A table of band gaps for crystals that contain indium

For 10 crystals that contain indium, the band gaps were calculated with r2SCAN in VASP, and the table gathers the results. The structures themselves come from an earlier relaxation with PBEsol. Unlike the other columns, the mean atomic mass comes straight from the formula rather than from the calculations.

| crystal | structure | mean atomic mass (u) | band gap (eV) |
|---|---|---|---|
| In5Sn | R32 | 115 | 0.00 |
| In2TeSe | Ima2 | 109 | 0.00 |
| InCuSe2 | Cmmm | 84 | 0.00 |
| AlGa2InAs4 | Cm | 73 | 0.84 |
| CaIn2Si2 | P4mm | 65 | 0.00 |
| YIn2BN4 | I4/mmm | 48 | 0.98 |
| Ti6AlInC2 | P4/mmm | 45 | 0.00 |
| ScAlIn2N4 | R3m | 45 | 2.10 |
| Al3Ga2InN6 | P3m1 | 35 | 1.58 |
| Al3InN4 | Pm-3m | 31 | 2.71 |

In most rows, band gap and mean atomic mass pull in opposite directions: a larger band gap usually comes with a lower mean atomic mass. One pair that goes against it is AlGa2InAs4 and Ti6AlInC2. Although AlGa2InAs4 has the larger band gap, 0.84 eV compared with 0.00 eV, its mean atomic mass of 73 u is higher than the 45 u of Ti6AlInC2. Splitting the table helps: the 4 entries that contain nitrogen average 1.84 eV in band gap, the remaining ones 0.14 eV. These results say nothing about whether each crystal can be made. Some of them have so far existed only on paper.